Using FLEUR MaX-R8.1, the effective hole mass, effective electron mass and band gap of 14 crystals that contain caesium were calculated with LDA. The results are tabulated below. Structural relaxation had been carried out separately, with PBEsol, prior to these calculations. The mean atomic mass is not a calculated result. It follows directly from the chemical formula.

```
crystal,hole mass (mₑ),mean atomic mass (u),electron mass (mₑ),band gap (eV)
Cs2SnPbBr3Cl3 (Cmmm),0.1,94,0.139,0.705
CsAu (CsCl type),0.1,165,0.210,0.794
CsPbF3 (cubic perovskite),0.3,79,0.407,2.539
Cs2SnPbCl6 (P4/mmm),0.1,80,0.200,1.050
CsPbBr3 (cubic perovskite),0.1,116,0.188,1.387
Cs3RbBr4 (Im-3m),1.3,100,0.316,3.976
CsI (rock salt),1.1,130,0.328,3.665
Cs2Pb2BrCl5 (Cmmm),0.2,94,0.271,1.826
CsH (rock salt),0.6,67,0.424,1.875
Cs3RbCl4 (Im-3m),1.2,78,0.371,4.734
CsPbBrCl2 (P4/mmm),0.2,98,0.196,1.468
CsF (rock salt),1.8,76,0.395,5.187
Cs3RbI4 (Im-3m),1.0,124,0.317,3.320
Cs2AgBiBr6 (Fm-3m),0.3,106,0.271,1.031
```

CsH shows the largest effective electron mass of the table and Cs2SnPbBr3Cl3 the smallest. In general, the effective hole mass is larger where the effective electron mass is larger. An exception is seen for CsPbF3 and Cs3RbBr4: CsPbF3 has the larger effective electron mass of the two (0.407 mₑ against 0.316 mₑ), yet its effective hole mass is smaller (0.3 mₑ against 1.3 mₑ). Against the tendency as well, an effective hole mass of 0.6 mₑ is computed for CsH, which is smaller than the 1.2 mₑ of Cs3RbCl4, although the effective electron mass of CsH (0.424 mₑ) is larger than that of Cs3RbCl4 (0.371 mₑ). No monotonic trend in effective electron mass is found down the group in the series Cs3RbCl4 0.371 mₑ, Cs3RbBr4 0.316 mₑ, Cs3RbI4 0.317 mₑ, in which only one element is varied.